The table lists the calculated band gap and effective electron mass of 10 crystals that contain oxygen. All values were obtained with PBEsol in Quantum ESPRESSO 7.5.

```
crystal,band gap (eV),electron mass (mₑ)
Sc2ZrPbO6 (I-42m),2.71,1.6
BaCaHf2O6 (Imm2),4.16,0.8
Ba2CaWO6 (Fm-3m),2.80,0.8
SbO2 (C2/c),2.22,0.8
KNaNb2O6 (R3),2.24,0.7
MgSnO2 (P2_1/m),1.73,0.6
BaSrO4 (Pmmn),2.28,0.6
ZrHfSn2O6 (R3m),2.63,0.4
TiGeO4 (P-4m2),2.04,0.4
Zn3AlGaO6 (R3m),1.31,0.2
```

In general, a larger band gap is accompanied by a larger effective electron mass. One deviation from the trend is found when ZrHfSn2O6 is compared with SbO2: with a larger band gap (2.63 eV against 2.22 eV), ZrHfSn2O6 nevertheless has an effective electron mass that is smaller (0.4 mₑ against 0.8 mₑ).

Another deviation is observed for BaCaHf2O6 and Sc2ZrPbO6. The larger band gap is obtained for BaCaHf2O6 (4.16 eV, against 2.71 eV for Sc2ZrPbO6), but the effective electron mass of BaCaHf2O6, 0.8 mₑ, is smaller than the value of 1.6 mₑ obtained for Sc2ZrPbO6. Of the crystals listed, Sc2ZrPbO6 has the largest effective electron mass (1.6 mₑ) and Zn3AlGaO6 the smallest effective electron mass (0.2 mₑ).